## Formation energy, density, volume per atom and band gap of crystals of space group R3m that contain sulfur

The following 9 crystals of space group R3m that contain sulfur were calculated with HSE06 in VASP, and the table reports their formation energy, density, volume per atom and band gap.

| crystal | formation energy (eV/atom) | density (g/cm³) | volume per atom (Å³) | band gap (eV) |
|---|---|---|---|---|
| MgCd3Se2S2 | −0.92 | 4.6 | 26.51 | 1.85 |
| GaHgSbS | −0.30 | 6.4 | 27.54 | 0.27 |
| ZnS | −0.94 | 4.0 | 20.05 | 3.34 |
| Ga4CdSb4S | −0.34 | 5.3 | 28.27 | 0.76 |
| ZnIn4As4S | −0.43 | 5.3 | 26.94 | 0.58 |
| ScInS2 | −1.44 | 4.1 | 22.76 | 0.88 |
| Zn2Cd2SeS3 | −0.80 | 4.7 | 23.50 | 2.20 |
| CuSiSbS | −0.25 | 4.6 | 22.14 | 1.07 |
| YInS2 | −1.54 | 4.3 | 25.93 | 1.58 |

- The formation energies range from −1.54 eV/atom for YInS2 to −0.25 eV/atom for CuSiSbS.
- The formation energies and densities broadly follow each other: where the formation energy is higher, the density is mostly higher too.
- A case that does not fit is the comparison of CuSiSbS (formation energy −0.25 eV/atom, density 4.6 g/cm³) with ZnIn4As4S (formation energy −0.43 eV/atom, density 5.3 g/cm³), where the higher formation energy is accompanied by a lower density.
- A mean formation energy of −0.30 eV/atom is found for the 3 crystals that contain antimony, against −1.01 eV/atom for all other entries.